The following values are calculated, not measured: substitution energy and maximum gap near the Fermi level for 9 silver-doped crystals that contain selenium, obtained with r2SCAN in VASP 6.6.1.

| crystal | crystal structure | defect | substitution energy (eV) | max. gap near the Fermi level (eV) |
|---|---|---|---|---|
| MgZnSe2 | I-42d | Ag-doped, cell of 32 atoms | 3.430 | 2.15 |
| Al2CdSe4 | I-4 | Ag-doped, cell of 35 atoms | 2.002 | 2.09 |
| ZnSe | wurtzite | Ag-doped, cell of 36 atoms | 2.203 | 1.70 |
| Cd4Te2SeS | R3m | Ag-doped, cell of 32 atoms | 1.677 | 0.68 |
| MgSe | zinc blende | Ag-doped, cell of 54 atoms | 3.776 | 2.75 |
| Ge3SnTe3Se | Pm | Ag-doped, cell of 32 atoms | 0.411 | 0.57 |
| Cu3PSe4 | Pmn2_1 | Ag-doped, cell of 32 atoms | 0.194 | 0.38 |
| ZnCdTeSe | R3m | Ag-doped, cell of 28 atoms | 1.685 | 0.98 |
| ZnCd3Se2S2 | P3m1 | Ag-doped, cell of 32 atoms | 1.967 | 1.21 |

- Ag-doped Cu3PSe4 shows the smallest maximum gap near the Fermi level (0.38 eV), and Ag-doped MgSe the largest (2.75 eV).
- As a rule, though not without exceptions, a larger maximum gap near the Fermi level goes together with a higher substitution energy in this table.
- Compare Ag-doped Al2CdSe4 with Ag-doped ZnSe. The maximum gap near the Fermi level is 2.09 eV for Ag-doped Al2CdSe4 and 1.70 eV for Ag-doped ZnSe, so it is larger for Ag-doped Al2CdSe4, yet the substitution energy of Ag-doped Al2CdSe4, 2.002 eV, is lower than the 2.203 eV of Ag-doped ZnSe.
- Of the crystals listed, 3 contain tellurium. Their mean maximum gap near the Fermi level is 0.74 eV, while the others have a mean of 1.71 eV.

The defects are neutral, and their energies refer to atoms exchanged with the pure elements.